**Table of elastic constant C44, lattice parameter a, shear modulus and band gap for crystals with the half-Heusler structure that contain germanium**

The following table holds results for 6 crystals with the half-Heusler structure that contain germanium, namely their elastic constant C44, lattice parameter a, shear modulus and band gap. These were computed with r2SCAN in GPAW.

| crystal | C44 (GPa) | a (Å) | shear modulus (GPa) | band gap (eV) |
|---|---|---|---|---|
| TiNiGe | 104.01 | 5.6190 | 94.38 | 0.755 |
| HfNiGe | 96.28 | 5.8206 | 93.21 | 0.718 |
| LiAlGe | 61.28 | 5.9870 | 57.20 | 0.296 |
| LiInGe | 45.53 | 6.3145 | 41.56 | 0.000 |
| NaAlGe | 31.00 | 6.3226 | 36.84 | 0.593 |
| CaMgGe | 25.37 | 6.7687 | 31.62 | 0.924 |

Sorted by elastic constant C44, the crystals fall in exactly the same order as when sorted by shear modulus, without exception. The highest elastic constant C44 in the table belongs to TiNiGe (104.01 GPa), and the lowest to CaMgGe (25.37 GPa).